Calculations with PBEsol in the unnamed code gave the distance to the site's neighbours, density of states near the Fermi level and change in volume per atom of 16 arsenic-doped crystals. The table shows the results.

```
crystal     crystal structure                                                               defect  mean distance to neighbours (Å)  DOS within 0.4 eV of the Fermi level (states/eV per atom)  change in volume (%)
Ni2Ge                P6_3/mmc                                           As-doped, cell of 36 atoms                            2.509                                                       0.58                 0.222
Ta2WMoP4                 Amm2                                           As-doped, cell of 24 atoms                            2.537                                                       0.34                 0.900
PdPtSi2                P2_1/m    As-doped, −3% biaxial strain in the (010) plane, cell of 32 atoms                            2.644                                                       0.25                 0.783
Hf8CN4                   R-3m                                           As-doped, cell of 26 atoms                            2.454                                                       0.43                 4.378
MoN                    P6_3mc                                           As-doped, cell of 48 atoms                            2.225                                                       0.42                 0.725
Pt3Sn                    Cmmm  As-doped, −1.5% biaxial strain in the (110) plane, cell of 32 atoms                            2.805                                                       0.44                -0.171
BaZn2P2                I4/mmm                                           As-doped, cell of 25 atoms                            2.536                                                       0.09                 0.873
Si2GeC                   P3m1                                           As-doped, cell of 36 atoms                            2.324                                                       0.24                 0.106
ThRu2Ge2               I4/mmm                                           As-doped, cell of 25 atoms                            2.451                                                       0.48                -0.051
WP2                      C2/m                                           As-doped, cell of 36 atoms                            2.668                                                       0.30                 0.615
SiSn                       Cm                                           As-doped, cell of 32 atoms                            2.535                                                       0.21                -1.345
HfTiSi2                Pmn2_1                                           As-doped, cell of 32 atoms                            2.647                                                       0.35                 0.342
GeSn4                    C2/m                                           As-doped, cell of 30 atoms                            2.710                                                       0.16                -0.610
AlRu                CsCl type                                           As-doped, cell of 32 atoms                            2.711                                                       0.63                 0.939
Cu2PS4                  I-42m                                           As-doped, cell of 56 atoms                            2.211                                                       0.65                 0.399
ZrTiSi2Ge2                 C2                                           As-doped, cell of 36 atoms                            2.963                                                       0.33                 0.379
```

The lowest density of states near the Fermi level belongs to As-doped BaZn2P2 (0.09 states/eV per atom). The highest belongs to As-doped Cu2PS4 (0.65 states/eV per atom). There is no clear trend between the distance to the site's neighbours and the density of states near the Fermi level among these crystals. As-doped Ni2Ge and As-doped Ta2WMoP4 match closely in distance to the site's neighbours (2.509 Å, 2.537 Å). Yet the density of states near the Fermi level of As-doped Ni2Ge is 0.58 states/eV per atom, while that of As-doped Ta2WMoP4 is 0.34 states/eV per atom.